**Density, maximum atomic spin moment and degree of spin polarisation near the Fermi level for a set of crystals of three elements**

Calculations with optB86b-vdW in VASP 6.6.1 provided the density, maximum atomic spin moment and degree of spin polarisation near the Fermi level of the 6 crystals of three elements in the table.

| crystal | density (g/cm³) | max. spin moment of an atom (μB) | degree of spin polarisation (%) |
|---|---|---|---|
| SrTi2Si2 (P-3m1) | 3.4 | 0.7 | 45 |
| TiSnH6 (Fm-3m) | 2.7 | 1.3 | 84 |
| Zr2FePd3 (R-3m) | 9.3 | 2.5 | 36 |
| MnNi4Ge3 (Im-3m) | 8.6 | 3.3 | 7 |
| MgMnBi (half-Heusler) | 6.9 | 3.5 | 78 |
| MnCuSb (half-Heusler) | 7.3 | 3.9 | 34 |

Crystals with a higher density tend to have a lower degree of spin polarisation near the Fermi level, although not without exception. An exception is Zr2FePd3: its density is higher than that of MnNi4Ge3 (9.3 g/cm³ against 8.6 g/cm³), yet its degree of spin polarisation near the Fermi level is higher (36 % against 7 %).

Among the listed crystals, the density is highest for Zr2FePd3 (9.3 g/cm³) and lowest for TiSnH6 (2.7 g/cm³). The mean density is 7.6 g/cm³ over the 3 entries that contain manganese and 5.1 g/cm³ over all other entries.